This table brings together 10 crystals that contain barium and reports their band gap on the k-point mesh and formation energy, which we compute with PBE+U in VASP. Zero stands for any gap under 0.1 eV. The calculations play no part in the mean atomic mass, which the formula already gives.

| crystal | gap on the k-point mesh (eV) | mean atomic mass (u) | formation energy (eV/atom) |
|---|---|---|---|
| Ba4EuAl2Si7 (C2/m) | 0.00 | 68 | -0.40 |
| BaEu2Zr2S7 (I4/mmm) | 0.27 | 71 | -2.09 |
| Ba4Mn3WO12 (Im-3m) | 0.00 | 54 | -2.59 |
| Ba4V7O16 (I-43m) | 0.00 | 43 | -2.69 |
| Ba5V3Mn2O15 (P-3m1) | 0.00 | 48 | -2.71 |
| Ba2SrV2O6 (I4/mmm) | 0.33 | 51 | -2.83 |
| BaCrSi3O9 (P-6c2) | 1.09 | 30 | -3.04 |
| BaPr2MnO5 (P4/mbm) | 1.50 | 62 | -3.09 |
| Ba3Ti2MnO9 (P6_3/mmc) | 1.31 | 47 | -3.16 |
| BaNiF4 (Cmc2_1) | 5.70 | 45 | -3.29 |

The table shows a tendency for the band gap on the k-point mesh to decrease as the formation energy increases. Compare BaEu2Zr2S7 with Ba5V3Mn2O15: the formation energy of BaEu2Zr2S7, -2.09 eV/atom, exceeds that of Ba5V3Mn2O15, -2.71 eV/atom, yet the band gap on the k-point mesh of BaEu2Zr2S7, 0.27 eV, is larger than the 0.00 eV of Ba5V3Mn2O15. Whether all of these crystals can be made is a question that calculations of this kind do not answer, and some of them exist only on paper.